# Worked example on crystals that contain rhodium: Fermi velocity, volume per atom, maximum zone-centre phonon frequency without LO shift and minimum optical phonon frequency

We calculated the Fermi velocity, volume per atom, maximum zone-centre phonon frequency without LO shift and minimum optical phonon frequency for 10 crystals that contain rhodium with PBEsol in VASP 6.6.1. The results are given in the table.

```
crystal             mean Fermi velocity (×10⁵ m/s)  volume per atom (Å³)  max. phonon at Γ, no LO shift (cm⁻¹)  min. optical phonon at Γ (cm⁻¹)
Fe2CoRh (Heusler)                              2.9                12.072                                   217                              198
Al2CoRh (P4/mmm)                               3.4                12.230                                   424                              174
LiGa2Rh (Heusler)                              8.3                13.431                                   396                              165
TaCoRhRu (Pmmm)                                3.8                13.429                                   232                              137
NbAlRhRu (P4mm)                                4.1                14.330                                   349                              135
RhRu3 (Cu3Au type)                             6.3                13.380                                   182                              129
Cu2PtRh (I4/mmm)                               2.5                12.944                                   256                              111
TaAl2Rh (P4/mmm)                               5.0                14.980                                   362                              102
Cd2Rh (P4/mmm)                                 7.4                20.389                                   229                               81
Ti3Rh (Cu3Au type)                             2.6                15.432                                   295                               60
```

When the crystals were compared by volume per atom and by minimum optical phonon frequency, a larger volume per atom was mostly matched by a lower minimum optical phonon frequency. One exception was LiGa2Rh. Its volume per atom of 13.431 Å³ was larger than the 12.944 Å³ of Cu2PtRh, but its minimum optical phonon frequency of 165 cm⁻¹ was higher than the 111 cm⁻¹ of Cu2PtRh.